# Minimum direct gaps, crystals that contain selenium

For 13 crystals that contain selenium, minimum direct gaps as calculated with PBE0@PBE using GPAW. Geometries come from a relaxation with PBE. Mean atomic mass follows from the formula, not from the calculations.

| crystal | structure | minimum direct gap (eV) | mean atomic mass (u) |
|---|---|---|---|
| Be3HgSeS3 | P3m1 | 1.722 | 50 |
| Zr4SeS7 | R3m | 1.968 | 56 |
| MgPb4Se2S3 | Cm | 2.121 | 111 |
| ZnCd3Se3S | Pm | 2.236 | 84 |
| Zn3CdSe2S2 | P3m1 | 2.366 | 66 |
| ZnCdSeS | Pmm2 | 2.506 | 72 |
| BeCdTeSe | P3m1 | 2.674 | 82 |
| MgCd2Se2S | Imm2 | 2.687 | 73 |
| HfSnSe4 | I-4 | 2.742 | 102 |
| GeSe2 | I-42d | 3.195 | 77 |
| Zn4SeS3 | P3m1 | 3.213 | 55 |
| Ge4Se5S3 | C2 | 3.492 | 65 |
| HfSe2 | I-42d | 3.963 | 112 |

HfSe2 has the largest minimum direct gap (3.963 eV), and Be3HgSeS3 has the smallest minimum direct gap (1.722 eV). Mean atomic mass shows no clear dependence on minimum direct gap among these crystals. Averaged over the 9 crystals that contain sulfur, minimum direct gap is 2.479 eV. The remaining crystals average 3.143 eV.